Results for crystals of space group Imm2: density of states near the Fermi level, formation energy and mean nearest-neighbour distance

The density of states near the Fermi level, formation energy and mean nearest-neighbour distance of 16 crystals of space group Imm2 were computed with VASP, using PBEsol, and are shown in the following table. Mind that the mean atomic mass is not calculated here. It is fixed by the chemical formula.

\begin{tabular}{lrrrr}
\hline
crystal & DOS within 0.2 eV of the Fermi level (states/eV per atom) & formation energy (eV/atom) & mean atomic mass (u) & mean nearest-neighbour distance (Å) \\
\hline
GePb5C4 & 0.1 & 1.29 & 115.67 & 2.341 \\
Tl2MoB2 & 0.4 & 0.64 & 105.27 & 2.109 \\
In2MoB2 & 0.3 & 0.39 & 69.44 & 2.107 \\
In3AsN2 & 0.1 & 0.03 & 74.57 & 2.240 \\
HfSi2SnC2 & 0.2 & -0.01 & 62.90 & 2.110 \\
BiSb3Te4Se2 & 0.6 & -0.02 & 124.26 & 3.002 \\
ZrHfNb2W2 & 0.9 & -0.05 & 137.20 & 2.848 \\
Ba2Si3 & 0.6 & -0.32 & 71.78 & 2.744 \\
B3AsN2 & 0.0 & -0.35 & 22.56 & 1.660 \\
SrSn2PbSe6 & 0.3 & -0.57 & 100.61 & 2.764 \\
HfTa3WC5 & 0.3 & -0.59 & 96.52 & 2.209 \\
TiMo3N2 & 0.4 & -0.75 & 60.62 & 2.067 \\
Ti2SeS & 0.2 & -1.42 & 51.69 & 2.496 \\
Sr2RuS2O2 & 0.4 & -1.61 & 53.20 & 2.279 \\
ZrTiVN3 & 0.6 & -1.63 & 38.68 & 2.093 \\
NaTi2O4 & 0.2 & -2.78 & 26.10 & 1.943 \\
\hline
\end{tabular}

- The mean nearest-neighbour distance ranges from 1.660 Å for B3AsN2 to 3.002 Å for BiSb3Te4Se2.
- If one sorts the crystals by mean atomic mass, the mean nearest-neighbour distance mostly increases along with it: a higher mean atomic mass tends to come with a larger mean nearest-neighbour distance.
- One exception is Tl2MoB2. Its mean atomic mass is higher than that of Ti2SeS (105.27 u against 51.69 u), and still its mean nearest-neighbour distance, at 2.109 Å, is smaller than that of Ti2SeS, at 2.496 Å.